### Table of ionisation energy and layer spacing for sheets that contain selenium

This data set lists the ionisation energy and layer spacing of 19 sheets that contain selenium, all calculated with PBE+D3(BJ) in VASP.

```
crystal                               form  ionisation energy (eV)  layer spacing (Å)
Ga2TeSe                           4 layers                    4.75              8.086
PtSe2        parallel, Se over a deeper Se                    4.78              4.980
BiSbTe2Se                         3 layers                    4.84              9.874
Sb2Se3                            4 layers                    4.98              5.890
PtSeS                             3 layers                    4.98              4.873
GaSbTeSe2                         2 layers                    5.00              9.476
Bi2Te2Se                          2 layers                    5.06              9.918
WSe2               turned 180°, Se over Se                    5.06              6.991
As2Se3                            3 layers                    5.07              9.093
Bi4Te4SeS                         2 layers                    5.09              9.920
BiSbTeSe2          turned 180°, Se over Te                    5.30              9.821
GaInSe2                           3 layers                    5.35              8.140
Bi2Se3             turned 180°, Se over Bi                    5.61              9.666
Bi2TeSe2              parallel, Se over Se                    5.65             10.824
Re3Te2Se2Br                       2 layers                    5.72              8.787
ZnSe                              2 layers                    5.75              5.319
Bi4Se3S3                          2 layers                    5.78              9.384
GeSnSe2S2                         2 layers                    5.80              5.890
Re3Se4Cl                          2 layers                    6.25              8.053
```

In this table, the ionisation energy and the layer spacing show no clear relation to each other. The layer spacing ranges from 4.873 Å for PtSeS up to 10.824 Å for Bi2TeSe2. For the 7 crystals that contain bismuth, the mean layer spacing comes to 9.915 Å, against 7.131 Å for the other entries. The ionisation energy hardly separates Bi4Se3S3 (5.78 eV) from GeSnSe2S2 (5.80 eV), while the layer spacing does: 9.384 Å against 5.890 Å.